## Point defects in crystals that contain silicon and their maximum shift of a host atom and outward shift of the neighbours

We worked through 9 point defects in crystals that contain silicon in CP2K 2026.2, computing the maximum shift of a host atom and outward shift of the neighbours of each with LDA, and the results went into the table below.

\begin{tabular}{lrrrr}
\hline
crystal & crystal structure & defect & max. shift of a host atom (Å) & mean outward shift of neighbours (Å) \\
\hline
Si3Sn & P-4m2 & Sn-on-Si antisite (next to 4 Si), cell of 32 atoms & 0.170 & 0.17 \\
SiSnS4 & P-4m2 & S vacancy (next to 2 Sn), cell of 23 atoms & 0.230 & -0.22 \\
Si5Ge2SnC4 & Cm & Sn-on-Si antisite (site 1 of 5), cell of 24 atoms & 0.240 & 0.19 \\
Si3Ge5 & Pmm2 & Ge vacancy (site 3 of 4), +0.75\% biaxial strain in the (100) plane, cell of 31 atoms & 0.444 & -0.29 \\
SiGe2SnO8 & P2 & O vacancy (site 3 of 4), cell of 23 atoms & 0.462 & -0.10 \\
SnSiO4 & I4\_1/amd & O vacancy, cell of 35 atoms & 0.530 & -0.20 \\
Si6Ge5Sn & Cm & Si vacancy (site 3 of 6), cell of 23 atoms & 0.560 & -0.26 \\
Si3Ge & C2 & Si vacancy (next to 4 Si), cell of 23 atoms & 0.608 & -0.25 \\
Si5Ge3SnC3 & Cm & Si vacancy (site 1 of 5), cell of 23 atoms & 0.855 & 0.18 \\
\hline
\end{tabular}

The largest maximum shift of a host atom in the table belonged to the Si vacancy in Si5Ge3SnC3 (0.855 Å), and the smallest maximum shift of a host atom belonged to the Sn-on-Si antisite in Si3Sn (0.170 Å). Knowing the maximum shift of a host atom of a crystal in this set told us little about its outward shift of the neighbours. We grouped together the 6 crystals that contain germanium. Their maximum shift of a host atom averaged 0.528 Å, while the other crystals averaged 0.310 Å.